The entries in the table are the density and volume per atom of 9 crystals of space group R-3m, computed with BLYP+D3(BJ) in SIESTA 5.4.2. No calculation enters the mean atomic mass. It follows from the formula of each crystal.

```
crystal  mean atomic mass (u)  density (g/cm³)  volume per atom (Å³)
LiN3                     12.2            1.882                10.802
NaN3                     16.3            1.898                14.218
KN3                      20.3            1.695                19.869
MgCl2                    31.7            2.434                21.652
Mg2PI                    51.6            3.749                22.864
Ca2PI                    59.5            3.514                28.125
CuAg7O4                  73.6            7.005                17.435
Sr2PI                    83.3            4.134                33.449
Ba2PI                   108.1            4.516                39.758
```

There is a general tendency in the table for the volume per atom to be larger when the mean atomic mass is higher. CuAg7O4 and MgCl2 show that the rule can fail. The mean atomic mass is higher for CuAg7O4 (73.6 u) than for MgCl2 (31.7 u), whereas the volume per atom is smaller for CuAg7O4 (17.435 Å³) than for MgCl2 (21.652 Å³). Only one element differs between the members of the series LiN3 10.802 Å³, NaN3 14.218 Å³, KN3 19.869 Å³, moving down a group, and the volume per atom increases throughout.